**A comparison of density of states near the Fermi level and work function among films that contain tungsten**

The table below lists the density of states near the Fermi level and work function of 10 films that contain tungsten, calculated with r2SCAN in VASP 6.6.1. The atomic positions and cell shapes had already been relaxed with PBEsol, not with the method used for these calculations.

| crystal | crystal structure | film | DOS within 0.2 eV of the Fermi level (states/eV per atom) | work function (eV) |
|---|---|---|---|---|
| V2WC3(10-10) | P-62c | 4.3 Å | 0.950 | 4.272 |
| Ta2WSi6(001) | C222 | 13.0 Å | 0.545 | 3.971 |
| TaW2(001) | Fmmm | 20.2 Å | 0.517 | 4.928 |
| TaW2C3(11-20) | P-6m2 | 7.3 Å | 0.514 | 4.543 |
| VWSi4(010) | Cmmm | 15.6 Å | 0.500 | 4.437 |
| VW2Si6(001) | Immm | 9.5 Å | 0.494 | 4.887 |
| HfTiW2O8(010) | Cmmm | 10.3 Å | 0.476 | 4.721 |
| TaWN2(100) | Pmn2_1 | 9.2 Å | 0.377 | 3.742 |
| AlWN2(11-20) | P3m1 | 8.9 Å | 0.252 | 3.634 |
| TaWO4(110) | I4_1md | 9.8 Å | 0.246 | 4.982 |

Knowing the work function of a crystal in this set tells us little about its density of states near the Fermi level. TaWO4(110) and V2WC3(10-10) mark the lower and upper limits of the density of states near the Fermi level, with 0.246 states/eV per atom and 0.950 states/eV per atom respectively.